**Band gap and effective electron mass for crystals that contain oxygen**

The values in the table are not measured but calculated: band gap and effective electron mass for 12 crystals that contain oxygen, obtained with LDA in CP2K 2026.2. The structures were not relaxed with the same method: that step was done earlier with PBEsol. The mean atomic mass is taken from the formula, not computed in the calculations.

```
crystal               mean atomic mass (u)  band gap (eV)  electron mass (mₑ)
AlFeBi2O6 (R3)                        59.7            0.9                3.24
GaIn3O6 (R3)                          51.0            1.3                0.16
Zn3SnO4 (Cm)                          47.4            0.8                0.61
Zn3In2GeO8 (Cm)                       44.7            0.7                0.18
Cd2SiGeO6 (R3)                        42.2            1.9                0.23
LaAs3O8 (Cm)                          41.0            1.7                1.32
ScAl2BiO6 (P4_2/mcm)                  40.4            2.3                0.42
AlInO3 (R3c)                          38.0            2.4                0.29
ScGaO3 (R32)                          32.5            3.8                0.45
SiGe3O8 (C2)                          31.2            3.7                0.52
Mg4ZnCdO6 (P-3m1)                     30.9            2.0                0.35
AlCuO2 (P6_3/mmc)                     30.6            1.9                0.66
```

If we sort the crystals by effective electron mass, the mean atomic mass goes up and down without a clear pattern. The largest effective electron mass in the table is that of AlFeBi2O6, at 3.24 mₑ. At the other end stands GaIn3O6, with 0.16 mₑ.